Effective hole mass and minimum direct gap in a set of crystals that contain sulfur

This table gathers calculated effective hole mass and minimum direct gap for 21 crystals that contain sulfur. The calculations were done in GPAW 26.7.0 with PW91. Before these calculations, the structures were relaxed with a different method, PBE.

| crystal | hole mass (mₑ) | minimum direct gap (eV) |
|---|---|---|
| MgZn2Hg3S6 (P3m1) | 0.185 | 0.3 |
| Sb4Te3S3 (C2/m) | 0.315 | 0.3 |
| Sc2GaInS6 (P-3m1) | 0.164 | 0.4 |
| Mg2Zn3Hg3S8 (P3m1) | 0.311 | 0.4 |
| Cd2TeS (Cm) | 0.173 | 0.4 |
| Cu4SeS (Amm2) | 0.316 | 0.4 |
| Zn5Hg3S8 (P3m1) | 0.318 | 0.5 |
| TiPt2SnS8 (C2/m) | 0.872 | 0.7 |
| Co2SbAsS2 (P2_1) | 0.532 | 0.7 |
| HfSnS4 (Pc) | 0.588 | 0.7 |
| Ag4SeS (Amm2) | 0.412 | 0.7 |
| HgPbS2 (P3m1) | 0.716 | 0.8 |
| Pb8Te3Se4S (P3m1) | 0.913 | 1.0 |
| Pb2TeS (C2/m) | 0.335 | 1.2 |
| AgHgAsS3 (Cc) | 1.149 | 1.3 |
| Na4SeS (Amm2) | 0.491 | 1.4 |
| Si2SnS6 (C2) | 1.741 | 1.5 |
| ScTlS2 (P6_3/mmc) | 0.340 | 1.6 |
| CdPbS2 (P3m1) | 0.792 | 1.9 |
| RbAgS (I4/mmm) | 1.409 | 2.0 |
| Mg2Zn2SeS3 (Amm2) | 0.505 | 2.1 |

The effective hole mass spans from 0.164 mₑ for Sc2GaInS6 to 1.741 mₑ for Si2SnS6. On the whole, the effective hole mass goes up with the minimum direct gap: where the minimum direct gap is larger, the effective hole mass tends to be larger too.

ScTlS2 and TiPt2SnS8 go against this. Although ScTlS2 has the larger minimum direct gap of the two, 1.6 eV against 0.7 eV, its effective hole mass is smaller, 0.340 mₑ against 0.872 mₑ. Mg2Zn2SeS3 and Pb8Te3Se4S are another exception: Mg2Zn2SeS3 has the larger minimum direct gap (2.1 eV against 1.0 eV), yet its effective hole mass is smaller, at 0.505 mₑ compared with 0.913 mₑ. Averaged over the 3 crystals that contain tin, the effective hole mass is 1.067 mₑ. For the rest it is 0.521 mₑ.